**Calculated bulk modulus and lattice parameter a for crystals of space group Fd-3m that contain sulfur**

The table lists bulk modulus and lattice parameter a for 6 crystals of space group Fd-3m that contain sulfur. I calculated every value with PET-OMAD-S, running UPET.

```
crystal  bulk modulus (GPa)   a (Å)
ZrS2                  42.97  10.270
SnS2                  41.30  10.321
Pb2SeS                50.52  12.007
CsW2S6                59.12  12.439
Ni3S4                138.89   9.292
HfS2                  44.61  10.199
```

I can't see any clear relation between the lattice parameter a and the bulk modulus in this table. In terms of lattice parameter a, the range runs from 9.292 Å for Ni3S4 up to 12.439 Å for CsW2S6.